**Aluminium vacancies: defect formation energy and outward shift of the neighbours**

Calculated with PBEsol in the unnamed code, the defect formation energy and outward shift of the neighbours of 18 aluminium vacancies are summarized in the following table.

\begin{tabular}{lrrrr}
\hline
crystal & crystal structure & defect & defect formation energy (eV) & mean outward shift of neighbours (Å) \\
\hline
GaAlN2 & P3m1 & Al vacancy (site 1 of 3), cell of 47 atoms & 9.11 & 0.23 \\
AlGaCu2O4 & C2/m & Al vacancy, +2.4\% biaxial strain in the (10-10) plane, cell of 31 atoms & 9.51 & 0.18 \\
Li2AlGaO4 & C2/m & Al vacancy, cell of 31 atoms & 11.85 & 0.16 \\
ScAlN2 & C2/m & Al vacancy (site 2 of 2), cell of 23 atoms & 7.73 & 0.15 \\
Ba2TaAlO6 & Fm-3m & Al vacancy, cell of 39 atoms & 12.23 & 0.09 \\
Al2O3 & R3m & Al vacancy (5-fold site), cell of 34 atoms & 3.93 & 0.05 \\
Ti6Al5Ga & C2/m & Al vacancy (site 1 of 3), cell of 35 atoms & 2.77 & 0.00 \\
AlW2N & P6\_3/mmc & Al vacancy, cell of 31 atoms & 1.89 & 0.00 \\
AlCu6Sn & Pmm2 & Al vacancy, cell of 31 atoms & 2.39 & -0.01 \\
Al3CoRu2 & Cmmm & Al vacancy (14-fold site), cell of 23 atoms & 4.47 & -0.03 \\
ZrAl3 & I4/mmm & Al vacancy (site 1 of 3), cell of 39 atoms & 2.07 & -0.03 \\
Al3CoRhRu & Amm2 & Al vacancy (next to 2 Co, 4 Rh and 2 Ru), cell of 23 atoms & 4.22 & -0.03 \\
Ta2NbAl12W & Pmmm & Al vacancy (site 2 of 6), cell of 31 atoms & 1.62 & -0.04 \\
Zr6Al2Fe & P-62m & Al vacancy, cell of 26 atoms & 2.58 & -0.05 \\
Al2Cu & Cmcm & Al vacancy (next to 8 Al and 4 Cu), cell of 35 atoms & 0.53 & -0.06 \\
MnAlFe2 & Immm & Al vacancy, +0.75\% biaxial strain in the (100) plane, cell of 31 atoms & 4.23 & -0.10 \\
La2MgZn3Al4 & P-4m2 & Al vacancy (site 3 of 3), cell of 29 atoms & 0.94 & -0.20 \\
AlSb & I-4m2 & Al vacancy, +1.6\% biaxial strain in the (001) plane, cell of 53 atoms & 2.49 & -0.23 \\
\hline
\end{tabular}

Of all entries, the Al vacancy in GaAlN2 has the largest outward shift of the neighbours (0.23 Å) and the Al vacancy in AlSb the smallest (-0.23 Å). A larger outward shift of the neighbours is, for most entries, accompanied by a higher defect formation energy. One departure from this trend involves the Al vacancy in AlW2N and the Al vacancy in MnAlFe2: although the outward shift of the neighbours of the Al vacancy in AlW2N is larger (0.00 Å versus -0.10 Å), its defect formation energy, 1.89 eV, is lower than that of the Al vacancy in MnAlFe2, 4.23 eV. For the 4 entries that contain gallium, the mean outward shift of the neighbours is 0.14 Å, against -0.04 Å for the others.

For the neutral defects studied, energies are given relative to the pure elements, with which atoms are exchanged.